Maximum gap near the Fermi level and defect formation energy of tellurium vacancies in crystals that contain tellurium

Below are calculated values of the maximum gap near the Fermi level and defect formation energy for 11 tellurium vacancies in crystals that contain tellurium, obtained with PBE in VASP.

```
crystal       crystal structure                                                       defect  max. gap near the Fermi level (eV)  defect formation energy (eV)
Mg2ZnCdTe4                   Cm         Te vacancy (next to 3 Mg and 1 Zn), cell of 31 atoms                               1.019                         3.326
Zn2TeSe                    P3m1                   Te vacancy (site 2 of 3), cell of 35 atoms                               0.682                         2.698
Ga2TeSe                       –            Te vacancy (site 3 of 3), sheet, cell of 35 atoms                               1.141                         2.082
Cd5Te3Se2                    Cm                   Te vacancy (site 2 of 3), cell of 29 atoms                               0.912                         2.296
Sb4Te5Se                      –            Te vacancy (site 2 of 3), sheet, cell of 19 atoms                               0.309                         1.209
Bi2Sb2Te4SeS                  –            Te vacancy (site 4 of 4), sheet, cell of 19 atoms                               0.315                         1.216
K2Te               antifluorite                                 Te vacancy, cell of 23 atoms                               1.434                         0.613
Sb2Te3                        –            Te vacancy (3-fold site), sheet, cell of 44 atoms                               0.463                         1.016
MgZnTeSe                   P3m1                                 Te vacancy, cell of 35 atoms                               0.452                         2.479
ZnCdTe2                    P3m1         Te vacancy (next to 1 Cd and 3 Zn), cell of 35 atoms                               0.887                         2.579
BiSbTe2S                      –  Te vacancy (next to 1 Bi and 2 Sb), sheet, cell of 19 atoms                               0.673                         1.419
```

Of all the crystals listed, the Te vacancy in Mg2ZnCdTe4 has the highest defect formation energy (3.326 eV) and the Te vacancy in K2Te the lowest (0.613 eV). Within this table, the maximum gap near the Fermi level and the defect formation energy show no clear relation to each other. The mean defect formation energy is 2.771 eV among the 4 crystals that contain zinc and 1.407 eV among those that do not. The Te vacancy in Zn2TeSe and the Te vacancy in BiSbTe2S differ little in maximum gap near the Fermi level, at 0.682 eV and 0.673 eV, but clearly in defect formation energy, at 2.698 eV and 1.419 eV. The defect energies refer to neutral defects, with atoms exchanged with the pure elements.